### Comparing elastic constant C33, Poisson's ratio, shear modulus and density across crystals of space group P4/nmm

We calculated the elastic constant C33, Poisson's ratio, shear modulus and density of 9 crystals of space group P4/nmm with SevenNet-l3i5. The calculations were run in SevenNet. The results are in the table.

| crystal | C33 (GPa) | Poisson's ratio | shear modulus (GPa) | density (g/cm³) |
|---|---|---|---|---|
| ThNi2P2 | 245.8 | 0.35 | 57.3 | 9.0 |
| ZnAlFe2Co4 | 191.7 | 0.37 | 49.9 | 7.8 |
| MnAlSn | 161.2 | 0.24 | 41.1 | 6.5 |
| NiIrGe | 403.6 | 0.43 | 35.6 | 13.3 |
| CaGaO | 88.8 | 0.34 | 29.2 | 4.3 |
| ThAsTe | 93.0 | 0.34 | 23.6 | 8.7 |
| LaZnSbO | 62.2 | 0.37 | 16.8 | 6.5 |
| SrSbP | 97.4 | 0.39 | 11.7 | 4.6 |
| MgAlSi | 90.8 | 0.45 | 5.5 | 2.4 |

Crystals with a higher elastic constant C33 mostly have a higher density as well. This is a trend, not a strict rule. Compare MnAlSn with ThAsTe. The elastic constant C33 is higher for MnAlSn (161.2 GPa) than for ThAsTe (93.0 GPa). But the density of MnAlSn (6.5 g/cm³) is lower than that of ThAsTe (8.7 g/cm³). MgAlSi and LaZnSbO are also an exception. MgAlSi has the higher elastic constant C33 (90.8 GPa against 62.2 GPa), but its density is lower (2.4 g/cm³ against 6.5 g/cm³). NiIrGe has the highest density in the table, at 13.3 g/cm³. MgAlSi has the lowest density, at 2.4 g/cm³.